Here we turn to 10 point defects in crystals that contain beryllium. Their maximum shift of a host atom, defect formation energy and outward shift of the neighbours, as listed in the table, come from calculations with PBE performed in the unnamed code.

```
crystal	crystal structure	defect	max. shift of a host atom (Å)	defect formation energy (eV)	mean outward shift of neighbours (Å)
ZrHfBe10	P6/mmm	Be vacancy (site 3 of 3), cell of 35 atoms	0.07	2.5	0.02
YNbBe2Si2	P-3m1	Be-on-Si antisite, cell of 24 atoms	0.07	1.1	-0.07
ZrBe5	P6/mmm	Be vacancy (8-fold site), cell of 53 atoms	0.08	2.2	0.03
Be4Se3S	P-43m	Be vacancy, cell of 63 atoms	0.11	3.6	0.03
Be4CdCu	F-43m	Cu vacancy, cell of 23 atoms	0.12	0.9	0.00
Zn3Be2Te3Se2	R3m	Te-on-Se antisite (next to 4 Be), cell of 30 atoms	0.16	0.4	0.13
BaBe3O4	P-62c	Be vacancy (3-fold site), cell of 63 atoms	0.22	7.7	0.22
Ca2Be4As3P	Cm	P vacancy, cell of 49 atoms	0.28	3.8	0.11
RbBe2BO3F2	R32	Be vacancy, cell of 35 atoms	0.37	10.0	0.18
BeF2	P3_121	Be vacancy, cell of 26 atoms	0.58	12.0	-0.05
```

Broadly speaking, maximum shift of a host atom and defect formation energy move together: the crystals whose maximum shift of a host atom is larger mostly show a higher defect formation energy. The tendency is not without exceptions. Thus the Te-on-Se antisite in Zn3Be2Te3Se2 has a larger maximum shift of a host atom than the Be vacancy in ZrHfBe10 (0.16 Å against 0.07 Å), yet its defect formation energy is lower: 0.4 eV compared with 2.5 eV.

The defects are neutral, and their energies refer to atoms exchanged with the pure elements.